# Crystals of space group I4/m compared by volume per atom, minimum direct gap and density

Using the unnamed code with PBEsol, volume per atom, minimum direct gap and density were calculated for 10 crystals of space group I4/m. The table gives the results. The column for mean atomic mass is taken from the formula of each crystal.

| crystal | mean atomic mass (u) | volume per atom (Å³) | minimum direct gap (eV) | density (g/cm³) |
|---|---|---|---|---|
| LaTaPb2O6 | 83.0 | 15.15 | 1.814 | 9.10 |
| ScTaPb2O6 | 73.6 | 13.18 | 2.352 | 9.28 |
| HfO2 | 70.2 | 14.03 | 4.421 | 8.30 |
| Sr2ZnWO6 | 52.0 | 12.34 | 3.233 | 7.00 |
| SnO2 | 50.2 | 13.71 | 0.746 | 6.08 |
| Sr2GaSbO6 | 46.3 | 12.18 | 1.639 | 6.31 |
| Sr2ZnMoO6 | 43.3 | 12.25 | 2.441 | 5.87 |
| ZrO2 | 41.1 | 14.19 | 4.256 | 4.81 |
| Ca2ZrTiO6 | 31.5 | 12.00 | 2.905 | 4.36 |
| TiO2 | 26.6 | 11.76 | 2.312 | 3.76 |

In general, mean atomic mass and density go up together here, with a few departures. Compare LaTaPb2O6 with ScTaPb2O6. The mean atomic mass of LaTaPb2O6 is 83.0 u, that of ScTaPb2O6 73.6 u, and yet the density of LaTaPb2O6 (9.10 g/cm³) is lower than that of ScTaPb2O6 (9.28 g/cm³). Each step down the group increases the density, as the series shows: TiO2 3.76 g/cm³, ZrO2 4.81 g/cm³, HfO2 8.30 g/cm³.